I calculated the maximum atomic spin moment and density of 6 crystals of space group P31m with r2SCAN in VASP, and the table below lists the results.

| crystal | max. spin moment of an atom (μB) | density (g/cm³) |
|---|---|---|
| Ta2NbCr3N6 | 2.23 | 8.06 |
| MgCd3Cu2O6 | 0.63 | 5.80 |
| Cd5CuO6 | 0.68 | 6.46 |
| MgCd3Co2O6 | 2.63 | 5.69 |
| Cd5NiO6 | 1.74 | 6.40 |
| TaNb2Cr3N6 | 2.24 | 7.03 |

Ta2NbCr3N6 has the highest density in the table, 8.06 g/cm³, and MgCd3Co2O6 the lowest, 5.69 g/cm³. In this set the density does not follow the maximum atomic spin moment in any clear way.